Calculated minimum direct gaps of crystals that contain carbon

This table gives minimum direct gaps for 11 crystals that contain carbon. None of these values are measured. They come from HSE06 calculations carried out in VASP 6.6.1. The crystal structures had been relaxed with r2SCAN before these calculations. The mean atomic mass is included for reference. It is fixed by the formula, not computed.

| crystal | structure | mean atomic mass (u) | minimum direct gap (eV) |
|---|---|---|---|
| Si2C3 | I-4m2 | 18.4 | 2.56 |
| SiC | Iba2 | 20.0 | 2.80 |
| SiC | zinc blende | 20.0 | 5.75 |
| MgAl2C2 | P-3m1 | 20.5 | 3.88 |
| GeC2O6 | C222 | 21.4 | 6.52 |
| CuCNO | P6_3mc | 26.4 | 3.31 |
| Si9C | I-4 | 26.5 | 1.73 |
| YAl3C3 | P6_3/mmc | 29.4 | 1.72 |
| CuCSN | P6_3mc | 30.4 | 3.67 |
| YCN | C2/m | 38.3 | 2.27 |
| Hf2CN4 | P-3m1 | 60.7 | 3.86 |

Sorting the table by mean atomic mass does not bring the minimum direct gap into any recognizable order. Of all the crystals listed, GeC2O6 has the largest minimum direct gap, at 6.52 eV. The smallest value belongs to YAl3C3, at 1.72 eV.